For 11 gallium-doped crystals that contain nitrogen I calculated the substitution energy and change in volume per atom with PBE, using Quantum ESPRESSO 7.5. The results are in the table.

```
crystal   crystal structure                                                                defect  substitution energy (eV)  change in volume (%)
ScN               rock salt                                            Ga-doped, cell of 32 atoms                      4.35                -0.733
Ti4Al2CN              P-3m1                                            Ga-doped, cell of 32 atoms                     -0.15                -0.160
Al2PN                  P3m1                                            Ga-doped, cell of 36 atoms                      1.17                 0.489
Sc3TiN4               Pm-3m                                            Ga-doped, cell of 32 atoms                      4.20                 0.560
ZnSiN2                  R3m  Ga-doped, −1.6% biaxial strain in the (0001) plane, cell of 28 atoms                      1.00                 0.579
Ge2SiN4                  Cc                                            Ga-doped, cell of 28 atoms                      0.54                 0.795
Si2GeN4                  P1                                            Ga-doped, cell of 28 atoms                      1.25                 0.868
Si5GeN8                 I-4                                            Ga-doped, cell of 28 atoms                      3.01                 2.251
Si3N4                P6_3/m                                            Ga-doped, cell of 28 atoms                      3.49                 2.392
Si2N2O               Cmc2_1                                            Ga-doped, cell of 30 atoms                      4.10                 2.500
SiGeN2O                  Cm                                            Ga-doped, cell of 30 atoms                      3.99                 3.267
```

Ga-doped SiGeN2O has the largest change in volume per atom in the table, 3.267 %, and Ga-doped ScN has the smallest change in volume per atom, -0.733 %. Set side by side, the substitution energies and changes in volume per atom of these crystals show no clear pattern. Taking only the 7 crystals that contain silicon, I get a mean change in volume per atom of 1.807 %, against 0.039 % for all other entries. Defect energies are for neutral defects, with atoms exchanged with the pure elements.